Calculated effective electron masses for crystals that contain bismuth

The table below gives the effective electron masses of 9 crystals that contain bismuth, calculated with r2SCAN+rVV10 in VASP 6.6.1. These calculations start from structures that had already been relaxed with PBEsol. The mean atomic mass in the table follows from the chemical formula alone.

| crystal | structure | mean atomic mass (u) | electron mass (mₑ) |
|---|---|---|---|
| BiSbTe3 | Pnma | 142.7 | 0.23 |
| Pb7Bi4Se13 | C2/m | 138.0 | 0.16 |
| BaHfBi2O6 | R32 | 83.0 | 0.56 |
| LuGa2BiO6 | P-3m1 | 61.9 | 0.40 |
| AlGaBi2O6 | R3 | 61.1 | 0.49 |
| ScBiO3 | Cc | 60.4 | 0.51 |
| LuAl2BiO6 | P4/mmm | 53.4 | 0.35 |
| LiBiO3 | R-3c | 52.8 | 0.56 |
| NaTi2BiO6 | P4/mmm | 42.4 | 0.73 |

Crystals with a larger effective electron mass tend to have a lower mean atomic mass. Compare BaHfBi2O6 with LuAl2BiO6: the effective electron mass is 0.56 mₑ for BaHfBi2O6 and 0.35 mₑ for LuAl2BiO6, so BaHfBi2O6 has the larger effective electron mass. Its mean atomic mass, however, is higher, 83.0 u against 53.4 u. The largest effective electron mass in the table belongs to NaTi2BiO6, at 0.73 mₑ, and the smallest to Pb7Bi4Se13, at 0.16 mₑ.

Not all of these crystals have necessarily been made. Calculations like these cannot tell, and some exist only on paper.